Debye temperature, lattice parameter b and Poisson's ratio of crystals of space group Pmmm that contain silver

For this table we took 7 crystals of space group Pmmm that contain silver and ran SevenNet-0 calculations in SevenNet 0.13.0 to get their Debye temperature, lattice parameter b and Poisson's ratio.

| crystal | elastic Debye temperature (K) | b (Å) | Poisson's ratio |
|---|---|---|---|
| NiAgPd4Sn2 | 225.8 | 4.09 | 0.395 |
| NiCu7Ag2Pt2 | 268.0 | 3.84 | 0.370 |
| InCuAgIr | 206.1 | 3.96 | 0.398 |
| InCuAgRh | 230.3 | 3.91 | 0.390 |
| Li2MgAg | 220.6 | 4.42 | 0.348 |
| Co2Cu2AgAuSn2 | 203.9 | 4.21 | 0.406 |
| InNiCuAg | 229.2 | 3.99 | 0.394 |

Of all the crystals, Li2MgAg had the largest lattice parameter b, 4.42 Å, and NiCu7Ag2Pt2 had the smallest lattice parameter b, 3.84 Å. We saw lattice parameter b run against Debye temperature in the main, so that a higher Debye temperature usually went with a smaller lattice parameter b. An exception we marked was NiAgPd4Sn2. Its Debye temperature of 225.8 K was higher than the 206.1 K of InCuAgIr, but its lattice parameter b of 4.09 Å came out larger than the 3.96 Å of InCuAgIr. We grouped together the 3 crystals that contain indium. Their lattice parameter b averaged 3.95 Å, while the other crystals averaged 4.14 Å.